The table below lists 9 point defects in crystals that contain silicon with their outward shift of the neighbours and maximum shift of a host atom. All of these values come from PET-OMAD-S calculations run in UPET.

| crystal | crystal structure | defect | mean outward shift of neighbours (Å) | max. shift of a host atom (Å) |
|---|---|---|---|---|
| WSi2 | I4/mmm | W vacancy, −2.4% biaxial strain in the (001) plane, cell of 26 atoms | -0.035 | 0.0 |
| SiGe4Sn | Imm2 | Ge-on-Si antisite, cell of 30 atoms | 0.039 | 0.0 |
| Ti2TaNbSi4 | Pmmm | Ti vacancy (next to 8 Si and 4 Ta), cell of 31 atoms | -0.066 | 0.1 |
| NbSiAs | P4/nmm | Nb vacancy, cell of 23 atoms | -0.036 | 0.1 |
| SiSn | R3m | Sn vacancy (site 5 of 5), cell of 29 atoms | -0.794 | 2.6 |
| TaSi3Ge2C2 | Pm | Si-on-Ge antisite (2-fold site), cell of 32 atoms | -0.054 | 0.1 |
| Hf3Si2 | P4/mbm | Hf vacancy (6-fold site), cell of 29 atoms | -0.042 | 0.1 |
| Si3Ge5Sn2 | Imm2 | Ge-on-Si antisite (site 1 of 2), cell of 30 atoms | 0.043 | 0.0 |
| BaPtSi | P2_13 | Si-on-Pt antisite, cell of 24 atoms | 0.041 | 0.1 |

If you sort by outward shift of the neighbours, the maximum shift of a host atom tends to drop as you go along. It is a tendency, not a strict rule. Not every pair fits. For the Si-on-Pt antisite in BaPtSi the outward shift of the neighbours is 0.041 Å and for the W vacancy in WSi2 it is -0.035 Å, so the Si-on-Pt antisite in BaPtSi is ahead there. Its maximum shift of a host atom, however, is larger: 0.1 Å for the Si-on-Pt antisite in BaPtSi, 0.0 Å for the W vacancy in WSi2. The outward shift of the neighbours spans from -0.794 Å for the Sn vacancy in SiSn up to 0.043 Å for the Ge-on-Si antisite in Si3Ge5Sn2.